Calculated transverse speed of sound, Young's modulus and volume per atom of crystals of space group Cmm2

Listed below are 11 crystals of space group Cmm2 with their transverse speed of sound, Young's modulus and volume per atom, calculated in MACE at the MACE-MPA-0 level.

```
crystal      transverse speed of sound (km/s)  Young's modulus (GPa)  volume per atom (Å³)
Cu2Ag2SO                                 0.86                   12.0                19.371
ZrTi2Pb3O9                               2.16                   85.5                14.809
AlIn3Sb2P2                               2.16                   59.0                29.348
SrCaZn5Ni5                               2.50                  103.5                15.998
MgZn3Se2S2                               2.52                   67.1                22.718
Al7CoCu4Ir4                              2.65                  183.5                13.471
MnCoF4                                   2.89                   87.5                13.318
FeCo7                                    2.92                  198.6                11.033
Hf2NbIrO8                                2.99                  207.1                12.309
HfGeSn2O8                                3.66                  247.7                11.823
Zr2GeSnO8                                3.93                  227.1                12.222
```

In most cases, a higher Young's modulus goes with a higher transverse speed of sound. The tendency does not hold for ZrTi2Pb3O9 compared with MgZn3Se2S2. Although the Young's modulus of ZrTi2Pb3O9 is higher, at 85.5 GPa against 67.1 GPa, its transverse speed of sound of 2.16 km/s is lower than the 2.52 km/s of MgZn3Se2S2. The transverse speed of sound ranges from 0.86 km/s for Cu2Ag2SO to 3.93 km/s for Zr2GeSnO8.